Results for crystals that contain lutetium: Young's modulus, volume per atom, maximum zone-centre phonon frequency without LO shift and transverse speed of sound

Here you find 17 crystals that contain lutetium, each with its Young's modulus, volume per atom, maximum zone-centre phonon frequency without LO shift and transverse speed of sound. These numbers come from PET-OMat-S calculations run in UPET.

```
crystal                Young's modulus (GPa)  volume per atom (Å³)  max. phonon at Γ, no LO shift (cm⁻¹)  transverse speed of sound (km/s)
LuFe4P12 (Im-3)                        278.1                  13.8                                   404                               4.6
LuTlSe2 (R-3m)                          59.6                  28.5                                   159                               1.7
LuNiSb (half-Heusler)                  166.3                  20.4                                   187                               2.7
LuVHg (I4mm)                            65.0                  21.4                                   155                               1.5
LuFeNiO4 (R3m)                         144.6                  12.3                                   645                               2.8
LuPtBi (half-Heusler)                  113.7                  24.7                                   119                               1.8
LuAl3 (Cu3Au type)                     148.5                  18.6                                   272                               3.3
LaLuFe4 (F-43m)                         89.8                  16.4                                   211                               2.0
LuYMgAl (F-43m)                         84.3                  24.1                                   235                               2.5
Lu2FeCoC2 (Pmmm)                       166.2                  14.3                                   855                               2.6
LuPt5 (P6/mmm)                         186.2                  18.2                                   246                               2.0
Lu2O3 (P-3m1)                          125.9                  12.7                                   526                               2.1
SmLuTe2 (R-3m)                          59.5                  29.2                                   148                               1.6
LaLuO3 (P-6m2)                          87.5                  20.0                                   607                               2.3
LuAlNiRe (F-43m)                       111.1                  15.9                                   254                               1.9
LuInCo2 (Pmma)                         115.5                  17.3                                   242                               2.1
Lu3Sc5Se (P-62m)                        74.8                  24.8                                   211                               2.2
```

Crystals with a higher Young's modulus mostly have a smaller volume per atom. LuNiSb and LuAlNiRe go against this tendency. With a Young's modulus of 166.3 GPa, LuNiSb is above LuAlNiRe (111.1 GPa), while the volume per atom of LuNiSb, 20.4 Å³, is larger than that of LuAlNiRe, 15.9 Å³. A further case that runs against the tendency: LuPt5 has a higher Young's modulus than Lu2O3 (186.2 GPa and 125.9 GPa), and still its volume per atom is larger, at 18.2 Å³ compared with 12.7 Å³ for Lu2O3. The Young's modulus is highest for LuFe4P12 (278.1 GPa) and lowest for SmLuTe2 (59.5 GPa). If you take only the 4 crystals that contain iron, the mean Young's modulus is 169.7 GPa, compared with 107.5 GPa for the rest.